## Results for crystals of space group P4/nmm that contain silver: volume per atom and density

Listed below are the volume per atom and density of 7 crystals of space group P4/nmm that contain silver, as calculated with EAM using LAMMPS 22 Jul 2025.

| crystal | volume per atom (Å³) | density (g/cm³) |
|---|---|---|
| CoAg | 14.225 | 9.7 |
| Cu2Ag3 | 15.292 | 9.8 |
| AgPt | 15.759 | 16.0 |
| AgPd | 15.847 | 11.2 |
| AlAg | 16.693 | 6.7 |
| TiAg | 17.701 | 7.3 |
| AgPb | 23.593 | 11.1 |

Of the crystals listed, AgPb has the largest volume per atom (23.593 Å³) and CoAg the smallest volume per atom (14.225 Å³). The volume per atom does not follow the density in any clear way for these crystals. The density is given by the mean atomic mass divided by the volume per atom. With the mass in u and the volume in Å³, multiplication by 1.6605 gives the density in g/cm³. A similar density does not imply a similar volume per atom, as the comparison of AgPd (11.2 g/cm³, 15.847 Å³) with AgPb (11.1 g/cm³, 23.593 Å³) shows.